The following table covers 13 crystals with the spinel structure. The lattice parameter a, elastic constant C11 and minimum optical phonon frequency given there were calculated in SevenNet with SevenNet-l3i5.

```
crystal	a (Å)	C11 (GPa)	min. optical phonon at Γ (cm⁻¹)
Cu2SnO4	8.7017	147.8	41.3
Mn2NiTe4	11.0103	67.2	45.4
Ti2FeS4	10.0068	115.3	48.2
Mn2SiO4	8.5213	205.7	62.8
ZnIn2O4	9.0609	200.7	74.4
Al2CuSe4	10.5483	86.0	76.8
Mn2GeO4	8.6846	212.4	87.2
Mn2NiSe4	10.2115	54.0	88.7
Sc2ZnO4	8.8058	214.4	109.9
MnGa2O4	8.5829	203.5	114.3
ZnGa2O4	8.4586	227.0	115.1
Cr2GeO4	8.7762	228.6	128.7
ZnAl2O4	8.1772	270.1	184.7
```

In the table, ZnAl2O4 has the highest elastic constant C11 and Mn2NiSe4 the lowest elastic constant C11, with values of 270.1 GPa and 54.0 GPa respectively. Crystals with a larger lattice parameter a tend, on the whole, to have a lower elastic constant C11. For Cr2GeO4 and Mn2SiO4 the tendency is reversed. The lattice parameter a is 8.7762 Å for Cr2GeO4 and 8.5213 Å for Mn2SiO4, while the elastic constant C11 is 228.6 GPa and 205.7 GPa, so that the elastic constant C11 of Cr2GeO4 is higher despite its larger lattice parameter a. Averaged over the 9 crystals that contain oxygen, the elastic constant C11 is 212.2 GPa. For the remaining crystals it is 80.6 GPa.